Calculated mean nearest-neighbour distance, formation energy and density of crystals of space group C2/m

Each row gives the calculated mean nearest-neighbour distance, formation energy and density of one of 11 crystals of space group C2/m (PBEsol, VASP).

```
crystal    mean nearest-neighbour distance (Å)  formation energy (eV/atom)  density (g/cm³)
Zn2As2O7                                1.7683                      -1.355            4.981
HfV3O8                                  1.9222                      -2.698            6.153
InCo2CuO4                               1.9412                      -0.942            7.031
Na7LiO8                                 1.9516                      -1.109            2.583
La2Ta2O9                                2.0042                      -2.920            6.828
Ti2VCN2                                 2.0597                      -1.420            5.622
FeCo2                                   2.4237                       0.041            8.994
Al6Au5Pd                                2.6084                      -0.424           10.673
MnSbSe2I                                2.6621                      -0.374            5.942
CdBiS2I                                 2.6633                      -0.543            6.519
Hg2Pb3Se5                               2.9068                      -0.340            9.012
```

Where the formation energy is higher, the mean nearest-neighbour distance tends to be larger too. Compare Zn2As2O7 and La2Ta2O9: the formation energy is -1.355 eV/atom against -2.920 eV/atom, so higher for Zn2As2O7, but the mean nearest-neighbour distance of Zn2As2O7, 1.7683 Å, is smaller than the 2.0042 Å of La2Ta2O9. InCo2CuO4 is another exception: its formation energy is higher than that of Ti2VCN2 (-0.942 eV/atom against -1.420 eV/atom), yet its mean nearest-neighbour distance of 1.9412 Å is smaller than the 2.0597 Å of Ti2VCN2.